The table below lists the Young's modulus and volume per atom of 11 crystals that contain palladium, all calculated with EAM in LAMMPS.

| crystal | structure | Young's modulus (GPa) | volume per atom (Å³) |
|---|---|---|---|
| Pd7PtMo4 | C2 | 71 | 15.7 |
| AlPd7 | Fm-3m | 126 | 14.9 |
| Fe3Pd2 | R-3m | 134 | 13.1 |
| CuPd3 | I4/mmm | 136 | 14.1 |
| CoNiPd2 | P-6m2 | 136 | 13.2 |
| Fe4CoNiPd2 | R3m | 141 | 12.3 |
| CoNi2Pd | P4/mmm | 149 | 12.1 |
| Fe6Pd5Pt | P4/mmm | 152 | 13.3 |
| FeCoPdPt | Pmmm | 164 | 13.0 |
| Co3Ni2Pd | P3m1 | 171 | 11.8 |
| Co2PdPt | Pmmm | 181 | 13.0 |

Of all the crystals here, Co2PdPt has the highest Young's modulus (181 GPa) and Pd7PtMo4 the lowest (71 GPa). A higher Young's modulus mostly comes with a smaller volume per atom.

Compare Co2PdPt with CoNi2Pd. Co2PdPt has a higher Young's modulus, 181 GPa against 149 GPa, and still its volume per atom, at 13.0 Å³, is larger than that of CoNi2Pd, at 12.1 Å³. The same thing happens with Fe6Pd5Pt and Fe3Pd2. With 152 GPa, Fe6Pd5Pt has the higher Young's modulus of the two (Fe3Pd2 has 134 GPa), and still its volume per atom is larger, at 13.3 Å³ against 13.1 Å³ for Fe3Pd2.